Below are calculated maximum atomic spin moments for 8 crystals of three elements. The values come from PW91 calculations run in FLEUR MaX-R8.1. Structure relaxation was done separately, with PBE, before these calculations. No calculation is involved in the mean atomic mass. It is fixed by the formula.

| crystal | structure | max. spin moment of an atom (μB) | mean atomic mass (u) |
|---|---|---|---|
| FeCo2Ge | Heusler | 2.84 | 62 |
| EuPd2Ge2 | P4/nmm | 6.67 | 102 |
| Mn3Ru3Ge2 | Amm2 | 2.57 | 77 |
| MnZnPd2 | Pmmm | 3.91 | 83 |
| V4GeS8 | F-43m | 0.91 | 41 |
| MnCdTe2 | Pmmm | 4.29 | 106 |
| ZrNbMn | Imma | 0.00 | 80 |
| Co3Ni2Cu | P-3m1 | 1.74 | 60 |

The maximum atomic spin moment ranges from 0.00 μB for ZrNbMn to 6.67 μB for EuPd2Ge2. The maximum atomic spin moment follows the mean atomic mass in most cases: a higher mean atomic mass, a larger maximum atomic spin moment. Compare ZrNbMn and FeCo2Ge: mean atomic mass 80 u and 62 u, maximum atomic spin moment 0.00 μB and 2.84 μB. Despite the higher mean atomic mass, ZrNbMn has the smaller maximum atomic spin moment.